# Summary of formation energy, volume per atom and elastic constant C13 for crystals that contain zinc

The table below lists the formation energy, volume per atom and elastic constant C13 of 12 crystals that contain zinc. All values were calculated with MACE-MPA-0 in MACE 0.3.16.

```
crystal      structure  formation energy (eV/atom)  volume per atom (Å³)  C13 (GPa)
Mn3Zn2Cr3C2       P4mm                       -0.01                  11.6      90.97
Zn4Ga2O7      P6_3/mmc                       -1.71                  11.7      94.21
Zn2AlInO5     P6_3/mmc                       -2.04                  11.9     111.69
MgZnCuO3          P3m1                       -1.60                  12.2      76.94
MgZn4O5          I-4m2                       -1.81                  12.4     111.78
CaZn2CdO4         P3m1                       -1.75                  14.9      79.39
Ti2ZnPt           P4mm                       -0.52                  15.5     108.90
Zn4HgS5          I-4m2                       -0.67                  21.5      56.02
ZnSiCl6            R-3                       -1.00                  22.0      18.74
Zn4PbSeS4          R3m                       -0.67                  23.4      28.27
ZnAlAsSe           R3m                       -0.60                  23.5      39.43
MgZnTe2            R3m                       -0.69                  32.2      24.92
```

The volume per atom and the elastic constant C13 mostly move in opposite directions. A crystal with a larger volume per atom usually has a lower elastic constant C13. One exception: MgZn4O5 has a larger volume per atom than Mn3Zn2Cr3C2 (12.4 Å³ against 11.6 Å³), while the elastic constant C13 of MgZn4O5 is higher (111.78 GPa against 90.97 GPa). Another exception is Ti2ZnPt compared with MgZnCuO3. The volume per atom of Ti2ZnPt is larger, at 15.5 Å³ versus 12.2 Å³, but its elastic constant C13 (108.90 GPa) is higher than that of MgZnCuO3 (76.94 GPa).